For 6 crystals that contain titanium, I give the density and volume per atom below. These are calculated values, obtained with optB88-vdW as implemented in CP2K. The column for mean atomic mass is derived from each formula, not computed.

```
crystal,density (g/cm³),mean atomic mass (u),volume per atom (Å³)
TiGe (zinc blende),3.99,60.25,25.081
Ti3AlGe2 (P6_3/mmc),4.79,52.64,18.267
ZrTiGe2 (Pmmn),6.46,71.09,18.263
Ti3AlSi2 (P6_3/mmc),3.59,37.79,17.474
Ti3AlC2 (P6_3/mmc),4.21,32.43,12.788
TiNb2N3 (P-3m1),7.32,45.95,10.424
```

- For volume per atom, the range runs from 10.424 Å³ for TiNb2N3 up to 25.081 Å³ for TiGe.
- Crystals with a larger volume per atom mostly have a higher mean atomic mass as well, though not in every case.
- TiGe and ZrTiGe2 do not fit the tendency. With 25.081 Å³ against 18.263 Å³, TiGe has the larger volume per atom, while its mean atomic mass of 60.25 u is lower than the 71.09 u of ZrTiGe2.
- The series Ti3AlC2 12.788 Å³, Ti3AlSi2 17.474 Å³, Ti3AlGe2 18.267 Å³ varies a single element down its group. The volume per atom rises throughout.